For this exercise we take 11 point defects in crystals that contain iron and tabulate their change in volume per atom and distance to the site's neighbours. Every value was calculated with EAM, using LAMMPS.

| crystal | crystal structure | defect | change in volume (%) | mean distance to neighbours (Å) |
|---|---|---|---|---|
| Fe5Co2 | Fmmm | 25% Pt, +1.2% biaxial strain in the (001) plane | 0.156 | 2.4951 |
| FeNi2Pt | Cmmm | 6.25% Pd | 1.557 | 2.5935 |
| Fe2Co3Cu3 | P-4m2 | 16.7% Ni | -0.101 | 2.5306 |
| FeNi3 | Cmmm | 16.7% Cu | 1.313 | 2.5116 |
| Fe | I4/mmm | 3.12% Ni, +3% biaxial strain in the (001) plane | -0.463 | 2.6307 |
| Fe2PdPt | Cmmm | 12.5% Au | 0.390 | 2.6482 |
| ZrFe2 | cubic Laves | Cu-doped, cell of 24 atoms | 0.213 | 2.4499 |
| Fe3Co4Ni5 | Pmm2 | 12.5% Au | 2.038 | 2.5636 |
| Fe3Co | R-3m | 20% Ni | 0.195 | 2.4683 |
| Fe5Ni4Pt | Pmmm | 12.5% Co | 0.141 | 2.5297 |
| FeCo2Pt | C2/m | 5.56% Ni | -0.122 | 2.5573 |

In this table there is no clear relation between the distance to the site's neighbours and the change in volume per atom. Looking down the change in volume per atom column, the values run from -0.463 % for Fe with 3.12% Ni up to 2.038 % for Fe3Co4Ni5 with 12.5% Au. Compare Fe3Co4Ni5 with 12.5% Au and FeCo2Pt with 5.56% Ni. Their distances to the site's neighbours are nearly equal (2.5636 Å and 2.5573 Å), whereas the change in volume per atom is 2.038 % for the one and -0.122 % for the other.